## A table of ionisation energy and surface energy for films with (001) faces

For 13 films with (001) faces, ionisation energy and surface energy were computed with VASP 6.6.1 at the PBEsol level and are collected below.

\begin{tabular}{lrrrr}
\hline
crystal & crystal structure & film & ionisation energy (eV) & surface energy (J/m²) \\
\hline
ZrGeO4(001) & I4\_1/a & 13.2 Å & 7.56 & 1.1 \\
LuVO4(001) & I4\_1/a & 11.0 Å & 7.39 & 0.8 \\
CsReO4(001) & I4\_1/amd & 7.3 Å & 7.35 & 0.1 \\
BaI2(001) & Pnma & 5.3 Å & 6.80 & 0.1 \\
BaCl2(001) & Pnma & 14.0 Å & 6.63 & 0.3 \\
SnO2(001) & Fd-3m & 9.0 Å & 6.39 & 0.9 \\
Sc2SnO5(001) & Cmcm & 10.4 Å & 5.41 & 1.4 \\
TeO2(001) & P4\_12\_12 & 9.3 Å & 5.30 & 0.6 \\
ZnO(001) & rock salt & 19.2 Å & 5.16 & 0.7 \\
InSb(001) & Pa-3 & 11.9 Å & 4.32 & 0.4 \\
MnF2(001) & rutile & 8.3 Å & 4.21 & 0.6 \\
Mg6SiSn2(001) & Immm & 21.0 Å & 3.94 & 0.7 \\
Na2LiNi3O6(001) & P-1 & 6.2 Å & 3.47 & 0.5 \\
\hline
\end{tabular}

The tabulated values show no consistent link between surface energy and ionisation energy. With 7.56 eV, the ionisation energy of ZrGeO4(001) is the highest in the set. At the other end, Na2LiNi3O6(001) has 3.47 eV.